Calculated formation energy and density of states near the Fermi level for crystals of space group Ima2

The following 6 crystals of space group Ima2 were calculated with PBE in GPAW, and the table reports their formation energy and density of states near the Fermi level. Of the quantities listed, the mean atomic mass is the one determined by the formula and not by the calculations.

| crystal | formation energy (eV/atom) | DOS within 0.2 eV of the Fermi level (states/eV per atom) | mean atomic mass (u) |
|---|---|---|---|
| MgSnAs2 | -0.09 | 0.447 | 73 |
| FeCoB | -0.28 | 0.673 | 42 |
| AlCuPt | -0.45 | 0.235 | 95 |
| SrZnPt | -0.55 | 0.430 | 116 |
| MgSnSb2 | -0.05 | 0.463 | 97 |
| CoNiB | -0.23 | 1.079 | 43 |

The densities of states near the Fermi level range from 0.235 states/eV per atom for AlCuPt to 1.079 states/eV per atom for CoNiB. There is a general tendency for the mean atomic mass to decrease as the density of states near the Fermi level increases, with some departures from it. The trend does not hold for SrZnPt and AlCuPt. Although the density of states near the Fermi level of SrZnPt is higher (0.430 states/eV per atom compared with 0.235 states/eV per atom), its mean atomic mass of 116 u is higher than the 95 u of AlCuPt.